The following 9 crystals of space group Fd-3m were calculated with LAK. The program was VASP. The table shows their band gaps. A prior relaxation with r2SCAN provided the crystal structures. The mean atomic mass in the table was not computed. It is fixed by the chemical formula.

```
crystal  mean atomic mass (u)  band gap (eV)
SiO2                     20.0            5.6
Li2BrCl                  32.3            6.4
Y2Zr2O7                  42.9            3.5
Ni3S4                    43.5            0.0
Zr3N4                    47.1            1.2
Nb2CN                    53.0            0.0
Sn3N4                    58.9            1.3
LiIn                     60.9            0.0
AuPd                    151.7            0.0
```

Crystals with a larger band gap tend to have a lower mean atomic mass. The rule is not strict. Compare Sn3N4 and Ni3S4. The band gap of Sn3N4 is larger, at 1.3 eV against 0.0 eV. Yet its mean atomic mass is higher: 58.9 u against 43.5 u.